**Outward shift of the neighbours and density of states near the Fermi level for point defects in crystals that contain indium**

VASP calculations with LDA give the outward shift of the neighbours and density of states near the Fermi level listed here for 10 point defects in crystals that contain indium.

| crystal | crystal structure | defect | mean outward shift of neighbours (Å) | DOS within 0.4 eV of the Fermi level (states/eV per atom) |
|---|---|---|---|---|
| LiInO | Cmmm | O vacancy, −0.8% biaxial strain in the (110) plane, cell of 23 atoms | 0.152 | 0.2 |
| AlInSbP | R3m | In-on-Al antisite, cell of 28 atoms | 0.138 | 0.1 |
| InAgAu3 | P3m1 | In-on-Au antisite (next to 3 Ag, 6 Au and 2 In), cell of 30 atoms | 0.046 | 0.3 |
| In3Sb | Cu3Au type | Sb-on-In antisite, cell of 32 atoms | 0.000 | 0.5 |
| AlIn2AsP2 | P-3m1 | P-on-As antisite, cell of 24 atoms | -0.056 | 0.4 |
| Ga2InSbAs2 | P3m1 | Ga-on-As antisite (next to 3 Ga and 1 In), cell of 24 atoms | -0.061 | 0.2 |
| InFeO3 | P6_3/mmc | Fe-on-In antisite, cell of 30 atoms | -0.219 | 0.6 |
| In3As2N | P3m1 | In vacancy (next to 4 As), cell of 23 atoms | -0.479 | 0.3 |
| GaInSb2 | P3m1 | In vacancy, cell of 35 atoms | -0.488 | 0.2 |
| AlInSbAs | P3m1 | As vacancy, cell of 35 atoms | -0.528 | 0.2 |

The outward shift of the neighbours does not follow the density of states near the Fermi level in any clear way here. The largest outward shift of the neighbours belongs to the O vacancy in LiInO (0.152 Å), the smallest to the As vacancy in AlInSbAs (-0.528 Å).